For 11 lithium-doped crystals, the table gives the maximum atomic spin moment and density of states near the Fermi level calculated with PBEsol in the unnamed plane-wave code.

<table>
<tr><th>crystal</th><th>crystal structure</th><th>defect</th><th>max. spin moment of an atom (μB)</th><th>DOS within 0.4 eV of the Fermi level (states/eV per atom)</th></tr>
<tr><td>MnPd</td><td>CsCl type</td><td>Li-doped, cell of 32 atoms</td><td>3.85</td><td>0.650</td></tr>
<tr><td>ErYCu2</td><td>Heusler</td><td>Li-doped, cell of 32 atoms</td><td>2.54</td><td>1.679</td></tr>
<tr><td>In2CoAu2</td><td>P3m1</td><td>Li-doped, cell of 30 atoms</td><td>1.08</td><td>0.764</td></tr>
<tr><td>CdNi2O4</td><td>I4_1/a</td><td>Li-doped, cell of 28 atoms</td><td>0.66</td><td>0.398</td></tr>
<tr><td>MnFe2NiB2</td><td>Fmm2</td><td>Li-doped, cell of 36 atoms</td><td>1.97</td><td>0.729</td></tr>
<tr><td>Al2NiO4</td><td>spinel</td><td>Li-doped, cell of 28 atoms</td><td>1.68</td><td>0.289</td></tr>
<tr><td>Co</td><td>hcp</td><td>Li-doped, cell of 36 atoms</td><td>1.65</td><td>1.016</td></tr>
<tr><td>MnTe</td><td>NiAs type</td><td>Li-doped, cell of 36 atoms</td><td>3.85</td><td>0.432</td></tr>
<tr><td>Mn6AlCuC2</td><td>P4/mmm</td><td>Li-doped, cell of 40 atoms</td><td>2.25</td><td>0.842</td></tr>
<tr><td>Mn2CrTe3</td><td>C2/m</td><td>Li-doped, cell of 24 atoms</td><td>3.80</td><td>0.559</td></tr>
<tr><td>CoO</td><td>R-3m</td><td>Li-doped, cell of 28 atoms</td><td>2.31</td><td>0.851</td></tr>
</table>

Density of states near the Fermi level ranges from 0.289 states/eV per atom for Li-doped Al2NiO4 to 1.679 states/eV per atom for Li-doped ErYCu2. Maximum atomic spin moment shows no clear dependence on density of states near the Fermi level here. Of the crystals in the table, 3 contain nickel. Their mean density of states near the Fermi level is 0.472 states/eV per atom, while the remaining ones average 0.849 states/eV per atom.